The density of states near the Fermi level, degree of spin polarisation near the Fermi level and net spin moment per atom of 13 crystals of three elements were calculated with LDA (VWN) in FLEUR, and the results are collected in the following table. Prior to these calculations, all structures were relaxed with PBE.

| crystal | structure | DOS within 0.2 eV of the Fermi level (states/eV per atom) | degree of spin polarisation (%) | net moment per atom (μB) |
|---|---|---|---|---|
| Lu2Al3Fe | R-3m | 0.84 | 22.9 | 0.279 |
| CoNi2Cu3 | Pmmm | 0.86 | 55.0 | 0.442 |
| CoNiPd2 | P4/mmm | 1.58 | 79.9 | 0.827 |
| LaMnCu | Imma | 1.38 | 47.2 | 0.846 |
| Co2NiPt3 | P-3m1 | 1.68 | 62.6 | 0.895 |
| Co3NiPt4 | Im-3m | 1.93 | 79.0 | 0.992 |
| LaMnCo | Imma | 0.91 | 8.3 | 1.016 |
| FeCoNi | P3m1 | 1.07 | 63.2 | 1.612 |
| Fe2CoPt | R3m | 1.04 | 60.1 | 1.832 |
| Fe3Co2Pt | P4/mmm | 0.79 | 55.7 | 1.994 |
| Fe4Co3Ni | Cmmm | 1.10 | 71.5 | 2.091 |
| Fe4Co3Ni | I4/mmm | 1.16 | 72.5 | 2.095 |
| Mn3Co2Ni | P4/mmm | 0.91 | 54.1 | 2.114 |

- Among these crystals, Co3NiPt4 has the highest density of states near the Fermi level (1.93 states/eV per atom) and Fe3Co2Pt the lowest density of states near the Fermi level (0.79 states/eV per atom).
- A higher degree of spin polarisation near the Fermi level is, for most entries, accompanied by a higher density of states near the Fermi level.
- One exception concerns Fe2CoPt and LaMnCu. The degree of spin polarisation near the Fermi level is higher for Fe2CoPt (60.1 %) than for LaMnCu (47.2 %), whereas the density of states near the Fermi level is lower for Fe2CoPt (1.04 states/eV per atom) than for LaMnCu (1.38 states/eV per atom).
- For Co2NiPt3 and FeCoNi, the degree of spin polarisation near the Fermi level is almost the same (62.6 % versus 63.2 %), whereas the density of states near the Fermi level differs clearly (1.68 states/eV per atom versus 1.07 states/eV per atom).